Computed mean nearest-neighbour distance, surface energy and work function for films with (110) faces that contain tin

The table lists the calculated mean nearest-neighbour distance, surface energy and work function of 8 films with (110) faces that contain tin, obtained with PBE in Quantum ESPRESSO 7.5.

```
crystal        crystal structure   film  mean nearest-neighbour distance (Å)  surface energy (J/m²)  work function (eV)
Li2SnPb(110)             Heusler  7.4 Å                                2.996                  0.475               3.941
In2AgSn(110)              P4/mmm  9.4 Å                                3.027                  0.386               4.060
PdSn4(110)                  Ccce  8.6 Å                                2.742                  0.504               4.185
AuSn4(110)                  Ccce  5.8 Å                                2.816                  0.337               4.189
NiCuAgSn(110)              F-43m  4.4 Å                                2.620                  0.801               4.201
IrSn4(110)                  Ccce  5.6 Å                                2.670                  0.496               4.261
MnNi2Sn(110)             Heusler  4.3 Å                                2.516                  1.220               4.306
Sn(110)                 I4_1/amd  4.2 Å                                2.960                  0.421               4.370
```

The mean nearest-neighbour distance is largest for In2AgSn(110) (3.027 Å) and smallest for MnNi2Sn(110) (2.516 Å). The crystals with a higher surface energy mostly have a smaller mean nearest-neighbour distance. Compared with AuSn4(110), Li2SnPb(110) has the higher surface energy (0.475 J/m² against 0.337 J/m²), yet its mean nearest-neighbour distance is larger, at 2.996 Å against 2.816 Å.